Data on lattice parameter c, density and formation energy for crystals of space group I-4 that contain selenium

Values of lattice parameter c, density and formation energy are given for 9 crystals of space group I-4 that contain selenium. All were calculated with PBE+D3(BJ) in CP2K.

| crystal | c (Å) | density (g/cm³) | formation energy (eV/atom) |
|---|---|---|---|
| Li2CdSiSe4 | 11.087 | 4.123 | -0.812 |
| Li2GePbSe4 | 12.086 | 4.642 | -0.618 |
| In2CdSe4 | 11.611 | 5.453 | -0.550 |
| CdCu2SiSe4 | 11.303 | 5.387 | -0.309 |
| CdAg2SiSe4 | 11.338 | 5.465 | -0.304 |
| GaCu2BSe4 | 10.472 | 5.600 | -0.266 |
| GeSnSe4 | 10.458 | 4.947 | -0.230 |
| Ag2SnPbSe4 | 12.881 | 5.817 | -0.183 |
| CdAu2SiSe4 | 11.570 | 6.995 | -0.168 |

A higher formation energy mostly goes with a higher density in this set. An exception is GeSnSe4: its formation energy is higher than that of In2CdSe4 (-0.230 eV/atom against -0.550 eV/atom), but its density is lower (4.947 g/cm³ against 5.453 g/cm³). Across the table, the formation energy ranges from -0.812 eV/atom for Li2CdSiSe4 to -0.168 eV/atom for CdAu2SiSe4. Replacing one element by the next member of its group raises the formation energy at every step: CdCu2SiSe4 -0.309 eV/atom, CdAg2SiSe4 -0.304 eV/atom, CdAu2SiSe4 -0.168 eV/atom.